Crystals of space group Fm-3m, band gaps from calculation

For 13 crystals of space group Fm-3m, band gaps were computed at the SCAN level using VASP 6.6.1 and are summarized in the table. All structures had been relaxed with r2SCAN prior to these calculations. The mean atomic masses listed are formula-based values, not calculation results.

| crystal | band gap (eV) | mean atomic mass (u) |
|---|---|---|
| K2SnI6 | 0.25 | 106 |
| Ca2ZrHfO6 | 4.03 | 45 |
| Ba2NbFeO6 | 0.98 | 52 |
| Na3YCl6 | 4.59 | 37 |
| Cs2TeI6 | 1.55 | 128 |
| Sr2TiRuO6 | 0.00 | 42 |
| K2TaCl6 | 0.00 | 52 |
| HfVF6 | 2.34 | 43 |
| K2PtBr6 | 1.40 | 84 |
| Cs2LiLaF6 | 7.53 | 53 |
| K2TaBr6 | 0.00 | 82 |
| K2PtCl6 | 2.11 | 54 |
| Ba2ZnWO6 | 3.38 | 62 |

Averaged over the 5 crystals that contain potassium, the band gap is 0.75 eV. The other crystals average 3.05 eV. The data give no consistent trend linking mean atomic mass to band gap.